**Table of Young's modulus, Poisson's ratio and mean nearest-neighbour distance for crystals that contain titanium**

I calculated the Young's modulus, Poisson's ratio and mean nearest-neighbour distance of 9 crystals that contain titanium with PW91, using SIESTA 5.4.2, and put the results in the table below.

| crystal | structure | Young's modulus (GPa) | Poisson's ratio | mean nearest-neighbour distance (Å) |
|---|---|---|---|---|
| TiZn | R-3m | 94.2 | 0.3407 | 2.77 |
| SrTi2PbO6 | Fm-3m | 270.7 | 0.2547 | 2.14 |
| Li4Zr3Ti | I4mm | 42.4 | 0.2762 | 2.99 |
| Li2ZrTi | Imma | 43.2 | 0.2801 | 2.93 |
| BaCaTi2O6 | P4mm | 97.0 | 0.3371 | 2.04 |
| TiN | rock salt | 460.5 | 0.2239 | 2.13 |
| Li2TiWO6 | R3 | 116.7 | 0.2765 | 1.91 |
| TiWCN | R3m | 421.8 | 0.2625 | 2.14 |
| Li4ZrTi3 | I4mm | 44.7 | 0.2858 | 2.87 |

I get the highest Young's modulus for TiN, 460.5 GPa, and the lowest Young's modulus for Li4Zr3Ti, 42.4 GPa. I see a tendency for a higher Young's modulus to come with a smaller mean nearest-neighbour distance, with a few entries that don't follow it.

One case that doesn't fit is TiWCN compared with BaCaTi2O6. The Young's modulus of TiWCN is 421.8 GPa and that of BaCaTi2O6 is 97.0 GPa, but the mean nearest-neighbour distance of TiWCN (2.14 Å) is larger than the 2.04 Å of BaCaTi2O6. A further case is TiN against Li2TiWO6. Although TiN has the higher Young's modulus (460.5 GPa vs. 116.7 GPa), the mean nearest-neighbour distance of TiN is larger than that of Li2TiWO6, 2.13 Å vs. 1.91 Å. I get a mean Young's modulus of 61.8 GPa for the 4 crystals that contain lithium and 268.8 GPa for all others.